For 8 films with (001) faces that contain molybdenum, the work function, surface energy and mean nearest-neighbour distance were calculated with r2SCAN using the unnamed plane-wave code, and the results are collected below.

| crystal | crystal structure | film | work function (eV) | surface energy (J/m²) | mean nearest-neighbour distance (Å) |
|---|---|---|---|---|---|
| TiMo2Si6(001) | C222 | 13.0 Å | 4.294 | 2.17 | 2.499 |
| W2MoSi6(001) | C2/m | 8.9 Å | 4.035 | 2.92 | 2.512 |
| Ti2MoSi6(001) | C222 | 12.9 Å | 3.667 | 2.07 | 2.543 |
| WMo2Si6(001) | C222 | 19.7 Å | 4.057 | 2.05 | 2.521 |
| WMoC(001) | P2_12_12 | 18.1 Å | 4.335 | 3.34 | 2.086 |
| W4Mo3(001) | I4/mmm | 11.0 Å | 4.083 | 4.33 | 2.673 |
| Ti2Mo5(001) | C2/m | 13.9 Å | 3.788 | 3.24 | 2.617 |
| CoMo2S4(001) | C2/m | 10.8 Å | 5.251 | 2.09 | 2.265 |

CoMo2S4(001) has the largest work function (5.251 eV) and Ti2MoSi6(001) the smallest work function (3.667 eV). Across the table, a larger mean nearest-neighbour distance generally occurs with a smaller work function. The trend does not hold for W4Mo3(001) and W2MoSi6(001), among others: W4Mo3(001) has the larger mean nearest-neighbour distance of the two (2.673 Å against 2.512 Å) but a larger work function (4.083 eV against 4.035 eV). The mean work function is 3.916 eV among the 3 crystals that contain titanium and 4.352 eV among the rest.